## Minimum direct gap and effective hole mass computed for sheets that contain sulfur

The table below lists the minimum direct gap and effective hole mass of 12 sheets that contain sulfur, all calculated with r2SCAN in VASP 6.6.1. The structures were not relaxed with the same method. That step had been done with PBE+D3(BJ) beforehand.

```
crystal            form  minimum direct gap (eV)  hole mass (mₑ)
Pd3P2S8        3 layers                    1.898           1.215
PtS2           3 layers                    1.245           0.898
MoS2       single layer                    1.901           0.558
WMoSe2S2   single layer                    1.798           0.529
WMoSeS3    single layer                    1.903           0.514
WSeS       single layer                    1.942           0.471
SiPbCS     single layer                    0.800           0.454
SnSeS          4 layers                    1.129           0.453
Hf2TiSnS8      2 layers                    1.038           0.434
HfS2           3 layers                    2.279           0.312
Hf3Se2S4       2 layers                    1.238           0.238
HfSeS          3 layers                    1.840           0.233
```

Pd3P2S8 has the largest effective hole mass in the table, at 1.215 mₑ. The smallest effective hole mass belongs to HfSeS, at 0.233 mₑ. There is no clear pattern linking the minimum direct gap to the effective hole mass in these data. The minimum direct gap is almost identical for Pd3P2S8 and WMoSeS3, at 1.898 eV and 1.903 eV. Their effective hole mass is not: 1.215 mₑ for Pd3P2S8 and 0.514 mₑ for WMoSeS3. Averaged over the 4 crystals that contain hafnium, the effective hole mass is 0.304 mₑ. For the remaining crystals the mean is 0.637 mₑ.